**Values of maximum gap near the Fermi level and change in volume per atom for point defects in crystals that contain cadmium**

Below are 8 point defects in crystals that contain cadmium with their maximum gap near the Fermi level and change in volume per atom. All values were calculated with HSE06 using VASP 6.6.1.

```
crystal   crystal structure                      defect  max. gap near the Fermi level (eV)  change in volume (%)
CdSiP2                I-42d                      25% Zn                               2.044                  -2.4
CdS             zinc blende                     6.25% I                               1.944                   3.7
AlCdAsSe                R3m  Ga-doped, cell of 28 atoms                               1.826                   0.1
CdSe               wurtzite                      25% Be                               1.821                 -10.6
Cd4Te3S                Pmm2  Cl-doped, cell of 32 atoms                               1.222                   2.2
CdTe               wurtzite  Sn-doped, cell of 36 atoms                               1.052                   1.6
CdAs2                I4_122                    6.25% Bi                               0.809                   2.0
CdGeAs2               I-42d  Al-doped, cell of 40 atoms                               0.600                  -0.1
```

For this set, the maximum gap near the Fermi level and the change in volume per atom look largely unrelated. Among these, CdS with 6.25% I has the largest change in volume per atom (3.7 %) and CdSe with 25% Be has the smallest change in volume per atom (-10.6 %).